In this section I turn to 10 crystals that contain aluminium. Their maximum zone-centre phonon frequency without LO shift, bulk modulus and elastic constant C44, as listed below, come from calculations with PET-OMat-S that I carried out in UPET.

```
crystal         structure  max. phonon at Γ, no LO shift (cm⁻¹)  bulk modulus (GPa)  C44 (GPa)
Ta5Al2C3             R-3m                                 650.4               204.7      149.9
AlCuIr       half-Heusler                                 270.3               159.3        5.0
AlGaIn6N8            P3m1                                 644.9               132.0       57.8
Mn6AlCuC2          P4/mmm                                 718.0               130.6       60.4
Al2Co2Cu              R3m                                 356.0               127.7       63.0
Al2Co        antifluorite                                 315.1               117.2       45.0
Al4CdAs4Se            R3m                                 378.2                61.7       29.0
AlGa2In3As6          P3m1                                 339.1                52.3       25.3
AlCdSbSe              R3m                                 328.9                45.3       18.4
AlIn6Sb5As2           R3m                                 332.6                40.5       16.9
```

I find that maximum zone-centre phonon frequency without LO shift and elastic constant C44 tend to rise together: where the maximum zone-centre phonon frequency without LO shift is higher, the elastic constant C44 is usually higher as well. Consider AlGaIn6N8 and Al2Co2Cu. The maximum zone-centre phonon frequency without LO shift is 644.9 cm⁻¹ for AlGaIn6N8 and 356.0 cm⁻¹ for Al2Co2Cu, so AlGaIn6N8 has the higher maximum zone-centre phonon frequency without LO shift. Its elastic constant C44, however, is lower: 57.8 GPa, as against 63.0 GPa. Ta5Al2C3 and AlGaIn6N8 have nearly the same maximum zone-centre phonon frequency without LO shift, 650.4 cm⁻¹ and 644.9 cm⁻¹, but clearly different elastic constants C44: 149.9 GPa and 57.8 GPa.